Volume per atom and density of crystals of two elements

This table covers volume per atom and density for 9 crystals of two elements. The numbers come from calculations. They were run in LAMMPS with MEAM. The mean atomic mass is known from the formula alone. The calculations do not produce it.

<table>
<tr><th>crystal</th><th>structure</th><th>mean atomic mass (u)</th><th>volume per atom (Å³)</th><th>density (g/cm³)</th></tr>
<tr><td>Ni2Pt</td><td>Immm</td><td>104.16</td><td>12.287</td><td>14.077</td></tr>
<tr><td>Ni2Pt</td><td>P2_1/m</td><td>104.16</td><td>12.459</td><td>13.883</td></tr>
<tr><td>Cu2Pt</td><td>P-3m1</td><td>107.39</td><td>13.248</td><td>13.460</td></tr>
<tr><td>CoPd3</td><td>Cu3Au type</td><td>94.55</td><td>13.622</td><td>11.525</td></tr>
<tr><td>NiCu</td><td>Fdd2</td><td>61.12</td><td>11.367</td><td>8.929</td></tr>
<tr><td>Si5C3</td><td>P3m1</td><td>22.06</td><td>12.639</td><td>2.898</td></tr>
<tr><td>Si2C</td><td>C2/m</td><td>22.73</td><td>13.304</td><td>2.837</td></tr>
<tr><td>Mg2Al5</td><td>I4/mmm</td><td>26.22</td><td>18.332</td><td>2.375</td></tr>
<tr><td>Li7Mg</td><td>P-6m2</td><td>9.11</td><td>20.628</td><td>0.733</td></tr>
</table>

Compare the volume per atom with the density. Crystals with a larger volume per atom mostly have a lower density. This is a tendency, not a rule. Ni2Pt (P2_1/m) and NiCu break this trend. Ni2Pt (P2_1/m) has the larger volume per atom of the two, 12.459 Å³ against 11.367 Å³. Yet its density is higher: 13.883 g/cm³ against 8.929 g/cm³. Density depends on two things: mean atomic mass and volume per atom. Ni2Pt (P2_1/m) loses on volume, since its volume per atom is larger. It wins on mass, at 104.16 u against 61.12 u for NiCu. The mass wins, so Ni2Pt (P2_1/m) is denser. Li7Mg has the largest volume per atom in the table, at 20.628 Å³. NiCu has the smallest, at 11.367 Å³. 3 of the crystals contain nickel. Their mean volume per atom is 12.038 Å³. For the others it is 15.296 Å³.